Elemental crystals: calculated volume per atom and density

The following table summarizes the volume per atom and density calculated for 10 elemental crystals, where every calculation used PBE in VASP.

```
crystal	structure	volume per atom (Å³)	density (g/cm³)
P	P4_332	16.5	3.12
C	P-3m1	5.7	3.50
P	Pm-3n	14.7	3.50
Cu	R-3c	12.4	8.48
P	Fm-3m	20.2	2.55
Ca	Fmmm	42.9	1.55
Ir	hcp	14.6	21.94
Ga	I4_1/amd	19.4	5.97
Mg	P2_1/m	23.2	1.74
Ge	Fd-3m	20.2	5.96
```

Among the crystals in the table, Ca has the largest volume per atom (42.9 Å³), whereas C has the smallest (5.7 Å³). A lower density is mostly found in crystals whose volume per atom is larger. Not all pairs follow the trend. For Ga, the volume per atom is larger than for C (19.4 Å³ against 5.7 Å³), while the density of Ga (5.97 g/cm³) is higher than that of C (3.50 g/cm³). The higher density of Ga compared with C, despite its larger volume per atom, follows from its heavier atoms. The mean atomic mass is 69.72 u for Ga and 12.01 u for C. Although P (Pm-3n) and Ir have nearly the same volume per atom (14.7 Å³ and 14.6 Å³), their densities differ clearly, at 3.50 g/cm³ and 21.94 g/cm³. The volumes obtained with PBE usually exceed measured values slightly, and the densities are correspondingly slightly too low.